Crystals of space group Pmn2_1: band gaps

For 11 crystals of space group Pmn2_1, the band gaps were calculated with PBEsol+D3(BJ) using GPAW. The results are collected in the following table. The crystal structures were relaxed beforehand with r2SCAN. The column for mean atomic mass requires no calculation of the kind described above. It is determined by the formula.

```
crystal,band gap (eV),mean atomic mass (u)
Mg2GaAgS4,2.2,44.31
Mg3Zn3Se4S2,1.9,54.09
Zn2GaAgS4,1.5,54.57
Zn2SeS,1.5,60.45
Ga2SeS,1.5,62.62
GaCd2AgS4,1.0,66.33
Al2SbAs,0.8,62.66
GaAgHg2S4,0.2,88.38
Ga2AsN,0.0,57.09
Ga2SbAs,0.0,84.03
In2SbAs,0.0,106.58
```

- Crystals with a larger band gap tend to have a lower mean atomic mass.
- GaCd2AgS4 and Ga2AsN run against this tendency. GaCd2AgS4 has the larger band gap of the two (1.0 eV against 0.0 eV), yet its mean atomic mass is higher (66.33 u against 57.09 u).
- For the 7 entries that contain sulfur, the band gap averages 1.4 eV. The remaining entries average 0.2 eV.